**Results for crystals of space group I4mm that contain oxygen: lattice parameter a and density**

The table lists lattice parameter a and density for 9 crystals of space group I4mm that contain oxygen, calculated with rigid-ion Morse in LAMMPS. The calculations do not produce the mean atomic mass. The formula determines it.

```
crystal	a (Å)	mean atomic mass (u)	density (g/cm³)
SrCaTiO4	3.8220	34.2	4.32
Sr2CaTi2O7	3.8699	35.3	4.60
BaCaTiO4	3.8758	41.3	4.92
Sr2CaZr2O7	4.1340	42.5	4.74
Sr3ZrTiO7	4.0725	42.8	4.97
Sr3TiSnO7	3.9864	45.1	5.43
BaSrTiO4	3.9262	48.1	5.47
BaSr3Zr2Sn2O12	5.8489	50.6	5.97
Ba3SrZr2Sn2O12	5.8808	55.6	6.45
```

Crystals with a higher mean atomic mass tend to have a larger lattice parameter a as well. Exceptions exist, among them BaSrTiO4 and Sr2CaZr2O7. The mean atomic mass of BaSrTiO4 is higher (48.1 u versus 42.5 u), while its lattice parameter a is smaller (3.9262 Å versus 4.1340 Å). The largest lattice parameter a belongs to Ba3SrZr2Sn2O12 (5.8808 Å), the smallest to SrCaTiO4 (3.8220 Å).